**Exercise: comparing density and lattice parameter a across crystals of space group P4/nmm that contain lead**

Here we look at 11 crystals of space group P4/nmm that contain lead. Their density and lattice parameter a were calculated with PET-OMat-S, using UPET 0.3.1, and are collected in the table. No calculation is needed for the mean atomic mass, which is determined by the formula alone.

```
crystal    density (g/cm³)  mean atomic mass (u)   a (Å)
PbIBr                 6.00                   138  5.4636
LiTiPbH6              4.25                    30  5.2355
BaMg2Pb2              6.36                   120  5.0355
SrTiBePb2             7.46                   112  4.6077
SnPbTe2               7.05                   145  4.5904
CaMnPb                6.38                   101  4.5899
TiBeCdPb2             8.00                   117  4.4789
ZrCuPb2              10.69                   142  4.3727
SnPbSe2               6.94                   121  4.3415
HfPbN2               10.46                   103  4.0369
SnPb                  9.02                   163  3.5257
```

Of the crystals in the table, PbIBr has the largest lattice parameter a, 5.4636 Å, and SnPb the smallest, 3.5257 Å. If we order the crystals by density, the lattice parameter a mostly falls along the list. A case that runs against it is SrTiBePb2, whose density of 7.46 g/cm³ exceeds the 6.38 g/cm³ of CaMnPb, while its lattice parameter a of 4.6077 Å is larger than the value for CaMnPb, 4.5899 Å. If we separate the 3 crystals that contain tin from the rest, the mean lattice parameter a is 4.1525 Å for the first group and 4.7276 Å for the second.